### Films with (111) faces, with calculated mean nearest-neighbour distance, surface energy and work function

For 11 films with (111) faces we calculated the mean nearest-neighbour distance, surface energy and work function with PBEsol, using Quantum ESPRESSO, and collected the results in the table below.

| crystal | crystal structure | film | mean nearest-neighbour distance (Å) | surface energy (J/m²) | work function (eV) |
|---|---|---|---|---|---|
| LaPd3(111) | Cu3Au type | 7.2 Å | 2.865 | 1.36 | 3.7 |
| Cu(111) | fcc | 16.5 Å | 2.511 | 1.62 | 5.0 |
| Ru(111) | fcc | 6.5 Å | 2.598 | 2.64 | 5.2 |
| K(111) | bcc | 9.0 Å | 4.377 | 0.15 | 2.2 |
| NiMo3(111) | Cu3Au type | 4.4 Å | 2.545 | 2.81 | 4.6 |
| NiW3(111) | Cu3Au type | 6.7 Å | 2.675 | 3.12 | 5.1 |
| Au(111) | bcc | 13.1 Å | 2.736 | 1.22 | 5.1 |
| Rh(111) | fcc | 15.3 Å | 2.651 | 2.43 | 5.3 |
| Cr(111) | bcc | 4.9 Å | 2.238 | 3.96 | 4.2 |
| TaCo3(111) | Cu3Au type | 4.1 Å | 2.420 | 3.02 | 4.9 |
| Mo(111) | bcc | 5.4 Å | 2.507 | 3.42 | 4.1 |

- The surface energy and the mean nearest-neighbour distance mostly move in opposite directions: a higher surface energy usually comes with a smaller mean nearest-neighbour distance.
- Compare NiW3(111) with Cu(111). Although NiW3(111) has the higher surface energy (3.12 J/m², against 1.62 J/m²), its mean nearest-neighbour distance of 2.675 Å is larger than the 2.511 Å of Cu(111).
- Of the crystals listed, K(111) has the largest mean nearest-neighbour distance (4.377 Å) and Cr(111) the smallest (2.238 Å).